Calculated values (PBE, VASP) of the volume per atom and formation energy for 13 crystals of four elements follow. Unlike the other columns, the mean atomic mass needs no calculation beyond the formula.

| crystal | volume per atom (Å³) | mean atomic mass (u) | formation energy (eV/atom) |
|---|---|---|---|
| MgZnGe2O6 (Pmc2_1) | 9.64 | 33.09 | -1.75 |
| Ca2Zr2SO5 (Pmn2_1) | 14.77 | 37.47 | -3.02 |
| ZrCoPt2Si4 (Pm) | 15.07 | 81.58 | -0.55 |
| Sm2TbZn3Ni12 (P6/mmm) | 14.26 | 75.56 | -0.38 |
| LaCo2SiGe (P4/nmm) | 16.46 | 71.50 | -0.61 |
| Cd2Sn2Te3Se (P4/mmm) | 29.46 | 115.50 | -0.32 |
| TiTaSiC3 (C222) | 12.68 | 48.82 | 0.00 |
| TaVCN (Pmm2) | 10.17 | 64.48 | -0.63 |
| Cs2InBiBr6 (Fm-3m) | 42.87 | 106.90 | -1.30 |
| Cs2Au2Br5Cl (Fmm2) | 36.58 | 109.47 | -1.01 |
| Dy4HoNi2Bi (I4/mcm) | 24.86 | 142.66 | -0.47 |
| MnFe3CoNi3 (P-4m2) | 11.48 | 57.19 | 0.04 |
| KLiNb2O6 (R32) | 12.28 | 32.78 | -2.51 |

Where the volume per atom is larger, the mean atomic mass is mostly higher too. Ca2Zr2SO5 goes against this: its volume per atom is larger than that of TaVCN (14.77 Å³ against 10.17 Å³), yet its mean atomic mass is lower (37.47 u against 64.48 u). The largest volume per atom in the table belongs to Cs2InBiBr6 (42.87 Å³), the smallest to MgZnGe2O6 (9.64 Å³).